The table lists the mean nearest-neighbour distance, surface energy and work function of 10 films with (110) faces, which we calculate with PBEsol in CP2K.

| crystal | crystal structure | film | mean nearest-neighbour distance (Å) | surface energy (J/m²) | work function (eV) |
|---|---|---|---|---|---|
| LaSe(110) | rock salt | 10.6 Å | 2.97 | 1.0 | 2.582 |
| PbS(110) | rock salt | 14.6 Å | 2.89 | 0.6 | 4.180 |
| AlPt(110) | CsCl type | 8.6 Å | 2.58 | 1.2 | 4.777 |
| TaVRu2(110) | P4/mmm | 4.1 Å | 2.52 | 2.8 | 4.655 |
| Al3Co(110) | P4/mmm | 3.9 Å | 2.50 | 1.8 | 4.417 |
| Al2NiCu(110) | P4/mmm | 4.1 Å | 2.47 | 1.5 | 4.936 |
| Ga2CoRu(110) | P4/mmm | 8.2 Å | 2.47 | 1.9 | 4.923 |
| NbFeSb(110) | half-Heusler | 8.3 Å | 2.44 | 2.1 | 4.300 |
| IrGeP(110) | Pmn2_1 | 10.1 Å | 2.34 | 1.5 | 4.968 |
| MoC(110) | zinc blende | 4.9 Å | 1.96 | 2.0 | 4.859 |

The work function ranges from 2.582 eV for LaSe(110) to 4.968 eV for IrGeP(110). A larger mean nearest-neighbour distance tends to go with a smaller work function in this set. An exception is AlPt(110), whose mean nearest-neighbour distance of 2.58 Å is larger than that of NbFeSb(110) (2.44 Å), while its work function, 4.777 eV, is larger than that of NbFeSb(110), 4.300 eV. Another exception involves Al2NiCu(110) and MoC(110). Although the mean nearest-neighbour distance of Al2NiCu(110) is larger (2.47 Å against 1.96 Å), the work function of Al2NiCu(110) is larger than that of MoC(110) (4.936 eV against 4.859 eV).